Listed below are the densities of states near the Fermi level of 12 crystals of space group Pmc2_1, as calculated with PBEsol in GPAW 26.7.0. Keep in mind that the mean atomic mass comes from the chemical formula, not from the calculations.

```json
[
  {"crystal": "PtIrGe2", "mean atomic mass (u)": 133.14, "DOS within 0.2 eV of the Fermi level (states/eV per atom)": 0.158},
  {"crystal": "ScTaSiGe", "mean atomic mass (u)": 81.66, "DOS within 0.2 eV of the Fermi level (states/eV per atom)": 0.239},
  {"crystal": "GaCoCuSb", "mean atomic mass (u)": 78.49, "DOS within 0.2 eV of the Fermi level (states/eV per atom)": 0.335},
  {"crystal": "CoPtSi2", "mean atomic mass (u)": 77.55, "DOS within 0.2 eV of the Fermi level (states/eV per atom)": 0.228},
  {"crystal": "WMoN2", "mean atomic mass (u)": 76.95, "DOS within 0.2 eV of the Fermi level (states/eV per atom)": 0.413},
  {"crystal": "HfTiSi2", "mean atomic mass (u)": 70.63, "DOS within 0.2 eV of the Fermi level (states/eV per atom)": 0.274},
  {"crystal": "HfVB2", "mean atomic mass (u)": 62.76, "DOS within 0.2 eV of the Fermi level (states/eV per atom)": 0.375},
  {"crystal": "ScNbSiGe", "mean atomic mass (u)": 59.64, "DOS within 0.2 eV of the Fermi level (states/eV per atom)": 0.256},
  {"crystal": "Zr2SiC", "mean atomic mass (u)": 55.64, "DOS within 0.2 eV of the Fermi level (states/eV per atom)": 0.248},
  {"crystal": "AlNi2As", "mean atomic mass (u)": 54.82, "DOS within 0.2 eV of the Fermi level (states/eV per atom)": 0.347},
  {"crystal": "ScVSiGe", "mean atomic mass (u)": 49.15, "DOS within 0.2 eV of the Fermi level (states/eV per atom)": 0.403},
  {"crystal": "Al2CoCu", "mean atomic mass (u)": 44.11, "DOS within 0.2 eV of the Fermi level (states/eV per atom)": 0.430}
]
```

Crystals with a higher density of states near the Fermi level mostly have a lower mean atomic mass. This does not hold for WMoN2 and Zr2SiC. The density of states near the Fermi level of WMoN2 is higher (0.413 states/eV per atom against 0.248 states/eV per atom), but its mean atomic mass of 76.95 u is higher than the 55.64 u of Zr2SiC. A further case that runs against the tendency: GaCoCuSb has a higher density of states near the Fermi level than ScNbSiGe (0.335 states/eV per atom and 0.256 states/eV per atom), and still its mean atomic mass is higher, at 78.49 u compared with 59.64 u for ScNbSiGe. Along ScVSiGe 0.403 states/eV per atom, ScNbSiGe 0.256 states/eV per atom, ScTaSiGe 0.239 states/eV per atom, where one element is replaced by the next one down its group, the density of states near the Fermi level goes down at each step.